This entry gives the calculated band gap and effective electron mass for 8 crystals that contain potassium, obtained with AM05 in Quantum ESPRESSO.

```
crystal,structure,band gap (eV),electron mass (mₑ)
KLaHf2O6,Fm-3m,2.7,3.230
KLaZr2O6,Fm-3m,2.5,2.429
KN3,R-3m,4.4,1.133
KLaTi2O6,Fm-3m,1.8,0.549
K2TlBiCl6,Fm-3m,2.0,0.293
KZnP,P-6m2,0.9,0.142
KZnSb,P-6m2,0.5,0.055
KZnAs,P-6m2,0.3,0.048
```

KLaHf2O6 shows the largest effective electron mass in the table, at 3.230 mₑ, while KZnAs shows the smallest effective electron mass, at 0.048 mₑ. In most pairs of crystals, the one with the larger effective electron mass also has the larger band gap. One exception involves KLaHf2O6 and KN3. The effective electron mass of KLaHf2O6 (3.230 mₑ) exceeds that of KN3 (1.133 mₑ), while its band gap (2.7 eV) is smaller than that of KN3 (4.4 eV). The effective electron mass climbs steadily along KLaTi2O6 0.549 mₑ, KLaZr2O6 2.429 mₑ, KLaHf2O6 3.230 mₑ, where a single element descends its group. A mean effective electron mass of 2.069 mₑ holds for the 3 crystals that contain lanthanum, against 0.334 mₑ for the rest. The band gaps from AM05 usually fall below the measured ones.